**Point defects in crystals that contain molybdenum: gap between filled and empty levels and maximum atomic spin moment**

For 6 point defects in crystals that contain molybdenum, gap between filled and empty levels and maximum atomic spin moment were calculated with HSEsol, using VASP. The crystal structures were relaxed beforehand with r2SCAN.

```
crystal     crystal structure                            defect  gap between filled and empty levels (eV)  max. spin moment of an atom (μB)
Rb4MoS4                 P-43m       S vacancy, cell of 35 atoms                                     0.916                              1.96
W2Mo2Se3S5                  –                    11.1% I, sheet                                     1.122                              0.78
WMoO6                    P4mm  F interstitial, cell of 33 atoms                                     1.277                              0.74
MoSi2                  P6_222                           16.7% V                                     0.000                              0.58
MoS2                        –                   7.14% Cl, sheet                                     0.000                              0.36
Ba2ZnMoO6               Fm-3m      Zn vacancy, cell of 39 atoms                                     0.000                              0.15
```

The maximum atomic spin moment and the gap between filled and empty levels tend to rise together: a larger maximum atomic spin moment mostly comes with a larger gap between filled and empty levels. The trend fails for the S vacancy in Rb4MoS4 against the F interstitial in WMoO6. Maximum atomic spin moment: 1.96 μB and 0.74 μB. Gap between filled and empty levels: 0.916 eV and 1.277 eV. So the S vacancy in Rb4MoS4 has the larger maximum atomic spin moment, yet its gap between filled and empty levels is smaller.